**Films that contain gallium compared by electron affinity and minimum direct gap**

Values of electron affinity and minimum direct gap were computed with r2SCAN+D4 in VASP for 9 films that contain gallium. They are listed below. Before the calculations, the structures were relaxed using PBEsol.

| crystal | crystal structure | film | electron affinity (eV) | minimum direct gap (eV) |
|---|---|---|---|---|
| GaIn2Sb3(100) | I-4m2 | 9.0 Å | 3.985 | 0.73 |
| GaInSb2(100) | Pmn2_1 | 8.9 Å | 3.776 | 1.49 |
| Al2GaInN4(010) | Cm | 8.1 Å | 3.820 | 1.84 |
| GaN(10-10) | wurtzite | 5.5 Å | 3.679 | 2.28 |
| Ga3As2N(100) | Imm2 | 3.7 Å | 3.449 | 2.45 |
| AlGa4Sb5(11-20) | R3m | 8.7 Å | 3.985 | 1.27 |
| GaInN2(11-20) | P3m1 | 10.1 Å | 4.492 | 1.05 |
| GaIn2SbAs2(11-20) | P3m1 | 8.6 Å | 3.882 | 1.08 |
| LiGaO2(11-20) | R-3m | 8.7 Å | 3.064 | 3.21 |

Of all crystals in the table, GaInN2(11-20) has the largest electron affinity, at 4.492 eV. LiGaO2(11-20) has the smallest, at 3.064 eV. For most crystals in the table, a larger electron affinity corresponds to a smaller minimum direct gap. Al2GaInN4(010) has a larger electron affinity than GaInSb2(100) (3.820 eV against 3.776 eV), but its minimum direct gap is larger (1.84 eV against 1.49 eV). For the 5 crystals that contain indium, the mean electron affinity is 3.991 eV. The rest have a mean of 3.544 eV.